## Maximum zone-centre phonon frequency without LO shift and band gap across crystals of space group R3m

This table gives calculated maximum zone-centre phonon frequency without LO shift and band gap for 6 crystals of space group R3m. The calculations used PBEsol and were run in Quantum ESPRESSO. Mean atomic masses were taken from the formulas rather than calculated.

```
crystal   max. phonon at Γ, no LO shift (cm⁻¹)  mean atomic mass (u)  band gap (eV)
CdHgTeSe                                174.23                 129.9          0.000
HgZnTe2                                 174.67                 130.3          0.000
InSiP                                   461.27                  58.0          0.758
CdHgAsBr                                195.98                 117.0          0.000
AlInB2N4                               1206.21                  27.4          0.809
MgSc2O4                                 649.96                  25.5          2.931
```

The 3 crystals that contain mercury have a mean band gap of 0.000 eV, the rest one of 1.499 eV. Ordering the crystals by rising mean atomic mass puts them roughly in order of falling band gap.